Computed minimum direct gaps across crystals that contain gallium

This table gathers calculated values of minimum direct gaps for 13 crystals that contain gallium. The calculations used PBE0 and were run in the unnamed plane-wave code. The crystal structures were relaxed beforehand with r2SCAN. Unlike the other columns, the mean atomic mass follows from the composition.

| crystal | structure | mean atomic mass (u) | minimum direct gap (eV) |
|---|---|---|---|
| Mg3AlGaO6 | R3m | 24 | 5.562 |
| NbGa2SbO8 | Cm | 40 | 5.324 |
| Sr2GaSbO6 | I4/m | 46 | 3.958 |
| Al6GaP7 | Cm | 32 | 3.305 |
| GaInCu2O4 | C2/m | 47 | 2.905 |
| YSc2Ga2N5 | Imm2 | 39 | 2.804 |
| YSc2GaN4 | I4/mmm | 38 | 2.232 |
| GaInP2 | P3m1 | 62 | 2.083 |
| Sc3GaN4 | P4/mmm | 33 | 1.963 |
| Ga5AsP3N | Imm2 | 53 | 1.932 |
| GaInCu2Se4 | I-4 | 78 | 1.683 |
| Ga2In3As5 | Imm2 | 86 | 1.196 |
| GaInAs2 | P3m1 | 84 | 1.061 |

In this set, the minimum direct gap spans 1.061 eV (GaInAs2) to 5.562 eV (Mg3AlGaO6). The minimum direct gap and the mean atomic mass broadly move in opposite directions: where the minimum direct gap is larger, the mean atomic mass is mostly lower. Sr2GaSbO6 and Sc3GaN4 go against this trend: Sr2GaSbO6 has the larger minimum direct gap of the two (3.958 eV against 1.963 eV), yet its mean atomic mass is higher (46 u against 33 u). NbGa2SbO8 and Al6GaP7 do not follow the tendency either, since NbGa2SbO8 has the larger minimum direct gap (5.324 eV vs. 3.305 eV) while its mean atomic mass is higher than that of Al6GaP7 (40 u vs. 32 u). On average, the minimum direct gap is 4.437 eV for the 4 crystals that contain oxygen and 2.029 eV for the others. Some of the crystals considered here exist only on paper, and calculations like these cannot show whether all of them can be made.